### Computed minimum direct gap and effective electron mass of crystals with the wurtzite structure

Calculations with TPSS in Quantum ESPRESSO supply the minimum direct gap and effective electron mass of 6 crystals with the wurtzite structure, and the table collects the results. The structures used here were not relaxed with the same method but had been relaxed beforehand with PBEsol.

| crystal | minimum direct gap (eV) | electron mass (mₑ) |
|---|---|---|
| BeS | 5.387 | 0.41 |
| MgS | 3.718 | 0.27 |
| ZnS | 2.492 | 0.19 |
| CdS | 1.418 | 0.14 |
| CuCl | 0.865 | 0.25 |
| CuBr | 0.780 | 0.17 |

Crystals with a larger minimum direct gap tend to have a larger effective electron mass as well, although this is a tendency rather than a strict rule. A counterexample is provided by ZnS, whose minimum direct gap of 2.492 eV is larger than the 0.865 eV of CuCl, while its effective electron mass (0.19 mₑ) is nevertheless smaller than the 0.25 mₑ of CuCl. The minimum direct gap ranges from 0.780 eV for CuBr up to 5.387 eV for BeS, so these two crystals mark the smallest and the largest minimum direct gap in the table.